Each row of the table is one of 9 films with (11-20) faces. The columns give work function and density of states near the Fermi level, calculated with PBE and the program VASP 6.6.1.

```
crystal,crystal structure,film,work function (eV),DOS within 0.2 eV of the Fermi level (states/eV per atom)
Ca2N(11-20),–,"9 Å, Ca at the surface",2.3,0.3
Li2Zn(11-20),R3m,10.0 Å,2.8,0.4
Ca6Mg4N5(11-20),–,"9 Å, Mg at the surface",3.2,0.4
TaNbC2(11-20),R-3m,6.3 Å,4.1,0.4
TaN(11-20),WC type,5.8 Å,4.4,0.6
GaCuTe2(11-20),R-3m,6.1 Å,4.7,0.7
PdRh2(11-20),–,"8 Å, Pd at the surface",4.8,1.9
AgAu2Pd(11-20),P-6m2,7.2 Å,4.8,0.5
CoNiPt2Si2(11-20),R3m,7.7 Å,5.0,0.7
```

There is a general trend between the work function and the density of states near the Fermi level. It is not strict, but a larger work function mostly means a higher density of states near the Fermi level. An exception to the trend: AgAu2Pd(11-20) has a larger work function than GaCuTe2(11-20) (4.8 eV against 4.7 eV), but a lower density of states near the Fermi level (0.5 states/eV per atom against 0.7 states/eV per atom). The highest density of states near the Fermi level in the table belongs to PdRh2(11-20), at 1.9 states/eV per atom. The lowest belongs to Ca2N(11-20), at 0.3 states/eV per atom.